**Band gaps for a set of crystals that contain magnesium**

For 11 crystals that contain magnesium we computed the band gaps at the r2SCAN+D4 level in the unnamed code. The results are given in the following table. The crystal structures used here had been relaxed beforehand with PBE. The mean atomic mass in the table comes straight from the formula, not from the calculations.

| crystal | mean atomic mass (u) | band gap (eV) |
|---|---|---|
| MgCd2HgTe4 (Amm2) | 120.01 | 0.727 |
| Mg2ZnCd4HgTe8 (Imm2) | 111.56 | 1.029 |
| MgHgTeSe (R3m) | 107.87 | 0.602 |
| MgZnCd2Te4 (Amm2) | 103.11 | 1.408 |
| Mg2ZnCdTe4 (Cm) | 92.10 | 1.851 |
| Mg2ZnCdSe4 (Cm) | 67.79 | 2.074 |
| Mg2ZnCdS4 (Cm) | 44.33 | 2.775 |
| SrMgCl4 (Cmc2_1) | 42.29 | 5.626 |
| SrMgF4 (Cmc2_1) | 31.32 | 7.469 |
| Mg3ZnO4 (R-3m) | 25.29 | 3.846 |
| SrMgH4 (Cmc2_1) | 19.33 | 3.204 |

- The largest band gap in the table belongs to SrMgF4 (7.469 eV), and the smallest to MgHgTeSe (0.602 eV).
- Crystals with a higher mean atomic mass tend to have a smaller band gap, though not in every case.
- For SrMgCl4 against SrMgH4 it works the other way: the higher mean atomic mass belongs to SrMgCl4 (42.29 u against 19.33 u), but the band gap of SrMgCl4 is larger (5.626 eV against 3.204 eV).